In this experiment the defect formation energy, maximum shift of a host atom and gap between filled and empty levels of 9 point defects in crystals that contain germanium were computed with PBEsol, and VASP was used for all runs. The table collects the results.

| crystal | crystal structure | defect | defect formation energy (eV) | max. shift of a host atom (Å) | gap between filled and empty levels (eV) |
|---|---|---|---|---|---|
| SiGe | wurtzite | Si-on-Ge antisite, cell of 36 atoms | 0.02 | 0.0 | 0.34 |
| Si3GeO8 | Cmmm | Li interstitial, cell of 25 atoms | 2.69 | 0.2 | 0.00 |
| Si2Ge3SnN8 | C2 | Ge-on-Si antisite, cell of 28 atoms | 2.46 | 0.1 | 1.86 |
| Si5Ge2 | R3m | Si vacancy (site 6 of 10), cell of 41 atoms | 2.53 | 0.7 | 0.00 |
| Ti4Pt4SiGe3 | Amm2 | Ge vacancy (site 2 of 2), cell of 23 atoms | 4.04 | 0.0 | 0.00 |
| Si3Ge3N8 | Pm | Ge-on-Si antisite (site 1 of 3), cell of 28 atoms | 2.37 | 0.1 | 3.23 |
| Li4GeO4 | Cmcm | Ge vacancy, cell of 35 atoms | 12.55 | 0.2 | 0.00 |
| GeSiC2 | R3m | C-on-Si antisite, cell of 28 atoms | 3.85 | 0.2 | 1.30 |
| GeO2 | P4_12_12 | O vacancy, cell of 23 atoms | 0.55 | 0.4 | 3.62 |

In most pairs of crystals, the one with the higher defect formation energy has the smaller gap between filled and empty levels. The tendency does not hold for the Ge-on-Si antisite in Si2Ge3SnN8 compared with the Si-on-Ge antisite in SiGe. With 2.46 eV its defect formation energy is higher than the 0.02 eV of the Si-on-Ge antisite in SiGe, while its gap between filled and empty levels of 1.86 eV is larger than 0.34 eV.